**Calculated net spin moment per atom and formation energy for crystals that contain oxygen**

This table reports calculated net spin moment per atom and formation energy for 16 crystals that contain oxygen. The calculations used PBEsol in GPAW. The mean atomic mass is not a result of the calculations but follows directly from the chemical formula.

```json
[
  {"crystal": "NbFeO4", "structure": "I-4m2", "mean atomic mass (u)": 35.5, "net moment per atom (μB)": 0.000, "formation energy (eV/atom)": -2.091},
  {"crystal": "HfTi2NbO8", "structure": "Cmm2", "mean atomic mass (u)": 41.3, "net moment per atom (μB)": 0.063, "formation energy (eV/atom)": -3.067},
  {"crystal": "La2TiCoO6", "structure": "Fm-3m", "mean atomic mass (u)": 48.1, "net moment per atom (μB)": 0.100, "formation energy (eV/atom)": -2.848},
  {"crystal": "CaVPbO4", "structure": "I4mm", "mean atomic mass (u)": 51.7, "net moment per atom (μB)": 0.122, "formation energy (eV/atom)": -2.219},
  {"crystal": "Sc3AlFe2O9", "structure": "Cmmm", "mean atomic mass (u)": 27.8, "net moment per atom (μB)": 0.152, "formation energy (eV/atom)": -2.248},
  {"crystal": "Ba2RuSnO6", "structure": "P4/mmm", "mean atomic mass (u)": 59.0, "net moment per atom (μB)": 0.196, "formation energy (eV/atom)": -2.026},
  {"crystal": "MgVO3", "structure": "Cmcm", "mean atomic mass (u)": 24.6, "net moment per atom (μB)": 0.200, "formation energy (eV/atom)": -2.531},
  {"crystal": "NiAs2O6", "structure": "P-31m", "mean atomic mass (u)": 33.8, "net moment per atom (μB)": 0.222, "formation energy (eV/atom)": -1.109},
  {"crystal": "KCrAs2O7", "structure": "C2", "mean atomic mass (u)": 32.1, "net moment per atom (μB)": 0.273, "formation energy (eV/atom)": -1.485},
  {"crystal": "SrRuO3", "structure": "cubic perovskite", "mean atomic mass (u)": 47.3, "net moment per atom (μB)": 0.284, "formation energy (eV/atom)": -1.845},
  {"crystal": "Sr2RuBiO6", "structure": "Fm-3m", "mean atomic mass (u)": 58.1, "net moment per atom (μB)": 0.298, "formation energy (eV/atom)": -1.794},
  {"crystal": "NbVO4", "structure": "Pc", "mean atomic mass (u)": 34.6, "net moment per atom (μB)": 0.333, "formation energy (eV/atom)": -2.556},
  {"crystal": "Sr2FePbO6", "structure": "I4/m", "mean atomic mass (u)": 53.4, "net moment per atom (μB)": 0.339, "formation energy (eV/atom)": -1.869},
  {"crystal": "Ti2CoNiO6", "structure": "R3", "mean atomic mass (u)": 30.9, "net moment per atom (μB)": 0.500, "formation energy (eV/atom)": -2.100},
  {"crystal": "Ti2FeNiO6", "structure": "R3", "mean atomic mass (u)": 30.6, "net moment per atom (μB)": 0.600, "formation energy (eV/atom)": -2.170},
  {"crystal": "LaMnO3", "structure": "cubic perovskite", "mean atomic mass (u)": 48.4, "net moment per atom (μB)": 0.678, "formation energy (eV/atom)": -2.622}
]
```

The smallest net spin moment per atom in the table is that of NbFeO4 (0.000 μB), and the largest net spin moment per atom is that of LaMnO3 (0.678 μB). The net spin moment per atom shows no systematic dependence on the formation energy among these crystals. For the 3 crystals that contain nickel, the net spin moment per atom averages 0.441 μB. The other crystals average 0.234 μB. NbFeO4 and Ti2CoNiO6 have nearly the same formation energy (-2.091 eV/atom and -2.100 eV/atom), but their net spin moment per atom differs clearly: 0.000 μB against 0.500 μB.

These calculations do not settle whether all the crystals considered can be made, and several exist only on paper.